Numerical results for films that contain rubidium: ionisation energy and electron affinity

The table lists the calculated ionisation energy and electron affinity of 10 films that contain rubidium. All values were obtained with HSE06@PBE in GPAW. The structures used here come from a prior relaxation with PBEsol.

| crystal | crystal structure | film | ionisation energy (eV) | electron affinity (eV) |
|---|---|---|---|---|
| CsRbSiI5Br(010) | Imm2 | 11.9 Å | 6.1 | 5.0 |
| RbHfAgTe3(010) | P2_1/m | 8.3 Å | 5.0 | 3.1 |
| RbInS2(110) | I-42d | 10.4 Å | 5.9 | 2.8 |
| Rb2S3(100) | Cmc2_1 | 3.7 Å | 5.2 | 2.6 |
| RbTlTe(010) | Pnma | 7.7 Å | 4.2 | 2.6 |
| RbGeCl3(100) | P2_1/m | 5.5 Å | 7.0 | 2.1 |
| CsRbCl2(10-10) | P-3m1 | 4.0 Å | 7.0 | 1.3 |
| RbNaLi2O2(100) | Pmn2_1 | 5.2 Å | 3.9 | 1.2 |
| Rb2Se(111) | antifluorite | 4.6 Å | 3.6 | 1.2 |
| RbLiF2(001) | C2/c | 11.6 Å | 7.8 | 0.7 |

CsRbSiI5Br(010) shows the largest electron affinity in the table, 5.0 eV. The smallest electron affinity, 0.7 eV, belongs to RbLiF2(001). Within this table, knowing the ionisation energy of a crystal does not indicate its electron affinity.